This table gives calculated values of the distance to the site's neighbours and change in volume per atom for 14 point defects in crystals that contain silicon. The calculations used LAK and were carried out in VASP.

```
crystal,crystal structure,defect,mean distance to neighbours (Å),change in volume (%)
NiSi,P2_13,25% Ge,2.469,4.1
Co3PdSi4,R3,25% Ga,2.655,3.4
CoNiSi4,Pmmn,"Pt-doped, cell of 24 atoms",2.462,3.0
SiGeSn2,P-4m2,12.5% Sb,2.894,2.6
Si7C,Amm2,"Sb-doped, cell of 32 atoms",2.581,2.5
Si4GeSn3,P-43m,25% Ga,2.641,2.4
CoNi3Si8,Pmmm,"Cu-doped, cell of 24 atoms",2.390,1.6
Pt2SiGe,P2_1/m,25% As,2.772,1.6
Si3N4,I-43d,"Ge-doped, cell of 28 atoms",1.849,1.5
PdPt3Si3Ge,Pm,16.7% Ga,2.714,0.7
Si7Ge,P-43m,"P-doped, cell of 32 atoms",2.350,-1.3
Si6Ge5C,Cm,20% P,2.313,-3.5
LaSi,Cmcm,12.5% Zr,3.401,-4.0
Si3Sn5,Cm,20% C,2.368,-17.2
```

Of all the entries, NiSi with 25% Ge shows the largest change in volume per atom (4.1 %), while Si3Sn5 with 20% C shows the smallest change in volume per atom (-17.2 %). The distance to the site's neighbours does not follow the change in volume per atom in any recognizable way across the crystals listed. Among the crystals in the table, 3 contain tin. Their mean change in volume per atom is -4.1 %, compared with 0.9 % for the remainder.